Calculations with PBEsol in VASP 6.6.1 supplied the band gap and volume per atom of the 10 crystals of space group P4_12_12 shown in the table.

```
crystal  band gap (eV)  volume per atom (Å³)
LiScO2           4.262                12.791
ZnP4             0.658                17.740
PbF2             4.104                17.692
GeF2             3.863                15.912
LiInO2           1.722                13.468
SiSe2            1.343                25.188
TeO2             2.816                14.423
SiO2             5.552                14.931
LiAlO2           4.628                10.479
GeS2             1.685                22.985
```

Of all entries, the largest volume per atom belongs to SiSe2 (25.188 Å³) and the smallest volume per atom to LiAlO2 (10.479 Å³). As the band gap increases, the volume per atom tends to decrease. Take PbF2 and LiInO2. The band gap of PbF2 is larger, 4.104 eV against 1.722 eV, but its volume per atom, 17.692 Å³, is larger than that of LiInO2, 13.468 Å³. The mean volume per atom is 13.218 Å³ for the 5 crystals that contain oxygen and 19.903 Å³ for all other crystals in the table.